**Electron affinity, band gap and ionisation energy across films that contain arsenic, as calculated**

Using PBE+D3(BJ) as implemented in CP2K 2026.2, we computed the electron affinity, band gap and ionisation energy of 9 films that contain arsenic, and the table shows them side by side. All geometries had first been relaxed with PBE, a different method from the one used here.

| crystal | crystal structure | film | electron affinity (eV) | band gap (eV) | ionisation energy (eV) |
|---|---|---|---|---|---|
| Al2Ga2InAs5(010) | Cm | 4.1 Å | 3.626 | 1.7 | 5.354 |
| AlInAsP(11-20) | R3m | 10.3 Å | 4.247 | 0.9 | 5.182 |
| Al3SbAsP(010) | Imm2 | 4.1 Å | 3.751 | 1.4 | 5.149 |
| Ga4CdAs4Se(11-20) | R3m | 8.2 Å | 3.970 | 1.1 | 5.115 |
| In4CdAs4S(11-20) | R3m | 8.7 Å | 4.170 | 0.9 | 5.059 |
| Ga3SbAs2(11-20) | P3m1 | 4.2 Å | 3.682 | 1.3 | 4.978 |
| Tl2AsP(110) | – | 9 Å, P at the surface | 4.569 | 0.4 | 4.922 |
| TlAs(110) | – | 9 Å, As at the surface | 4.388 | 0.3 | 4.665 |
| Ga4InSb2As3(010) | Imm2 | 8.5 Å | 4.138 | 0.4 | 4.499 |

Crystals with a larger band gap tend to have a smaller electron affinity. AlInAsP(11-20) and Ga4InSb2As3(010) do not fit the pattern. The band gap of AlInAsP(11-20), 0.9 eV, is larger than that of Ga4InSb2As3(010), 0.4 eV, but its electron affinity is larger: 4.247 eV versus 4.138 eV. At the top stands Tl2AsP(110), whose electron affinity of 4.569 eV is the largest in the table. At the other end lies Al2Ga2InAs5(010), at 3.626 eV.